What follows is a table of mean nearest-neighbour distance and formation energy for 14 crystals that contain gallium, computed with SevenNet-l3i5+D3(BJ) in SevenNet.

\begin{tabular}{lrrr}
\hline
crystal & structure & mean nearest-neighbour distance (Å) & formation energy (eV/atom) \\
\hline
GaIn4Sb5 & I-4 & 2.74 & -0.047 \\
AlGaIn2Sb4 & Cm & 2.70 & -0.060 \\
GaAuTeSe & I2\_12\_12\_1 & 2.56 & -0.198 \\
Al5GaIn2Sb4As4 & P1 & 2.53 & -0.026 \\
Sc2AlGaSe6 & Cm & 2.53 & -1.123 \\
Al5Ga3Sb4As4 & Cm & 2.52 & -0.065 \\
Ga4TeSe3 & P3m1 & 2.49 & -0.479 \\
Al2GaAs3 & Imm2 & 2.46 & -0.399 \\
Ga2SeS & P-6m2 & 2.41 & -0.634 \\
Ga2InN3 & Cmc2\_1 & 1.99 & -0.402 \\
Ga3InO6 & R3 & 1.96 & -1.822 \\
Zn2AlGa3O8 & R-3m & 1.96 & -2.051 \\
ScAlGa2N4 & P-42m & 1.94 & -1.057 \\
GaInCu2O4 & P-3m1 & 1.91 & -1.203 \\
\hline
\end{tabular}

Crystals with a higher formation energy mostly have a larger mean nearest-neighbour distance as well, though not in every case. Against the tendency, Ga2InN3 and Sc2AlGaSe6 stand the other way round in mean nearest-neighbour distance: Ga2InN3 has the higher formation energy (-0.402 eV/atom vs. -1.123 eV/atom), but a mean nearest-neighbour distance of 1.99 Å, which is smaller than 2.53 Å. The largest mean nearest-neighbour distance in the table belongs to GaIn4Sb5 at 2.74 Å, and the smallest to GaInCu2O4 at 1.91 Å.